For 8 crystals of space group F-43m, the band gaps given here come from PBEsol+U calculations run in SIESTA 5.4.2. Before these calculations, all structures had been relaxed with r2SCAN. Mean atomic masses are taken from the formulas, not from the calculations.

| crystal | mean atomic mass (u) | band gap (eV) |
|---|---|---|
| GeCO4 | 24.77 | 3.35 |
| SiGeO4 | 27.45 | 4.39 |
| TiGeO4 | 30.75 | 4.39 |
| NaYCo4O8 | 33.97 | 1.89 |
| NaLaCo4O8 | 37.54 | 1.84 |
| NaLuCo4O8 | 40.12 | 1.85 |
| GeSnO4 | 42.56 | 1.83 |
| BaSrNiWO6 | 56.35 | 2.73 |

A larger band gap generally goes with a lower mean atomic mass across these crystals. BaSrNiWO6 and NaLaCo4O8 go against this tendency: BaSrNiWO6 has the larger band gap (2.73 eV against 1.84 eV), yet its mean atomic mass is higher (56.35 u against 37.54 u). The mean band gap is 1.86 eV for the 3 crystals that contain sodium and 3.34 eV for all others.